Table contents: density of states near the Fermi level and density of states at the Fermi level of 10 crystals of two elements, from PBE calculations performed with FLEUR. Structural relaxation was performed with PBEsol before the property calculations. Unlike the other columns, the mean atomic mass follows from the chemical formula rather than from calculation.

| crystal | DOS within 0.2 eV of the Fermi level (states/eV per atom) | mean atomic mass (u) | DOS at the Fermi level (states/eV per atom) |
|---|---|---|---|
| ScBi (rock salt) | 0.2 | 126.97 | 0.187 |
| WP (WC type) | 0.4 | 107.41 | 0.370 |
| WC (WC type) | 0.1 | 97.93 | 0.146 |
| YGa2 (P6/mmm) | 0.4 | 76.12 | 0.413 |
| SrGa2 (P6/mmm) | 0.5 | 75.69 | 0.419 |
| NbP (WC type) | 0.3 | 61.94 | 0.221 |
| MnCo2 (CdI2 type) | 1.6 | 57.60 | 1.573 |
| MoN (P6_3/mmc) | 0.4 | 54.98 | 0.364 |
| MoC (WC type) | 0.2 | 53.98 | 0.203 |
| Al3Sn (I4/mmm) | 0.4 | 49.91 | 0.412 |

Among the listed crystals, density of states at the Fermi level is highest for MnCo2 (1.573 states/eV per atom) and lowest for WC (0.146 states/eV per atom). In most cases the density of states near the Fermi level is higher where the density of states at the Fermi level is higher.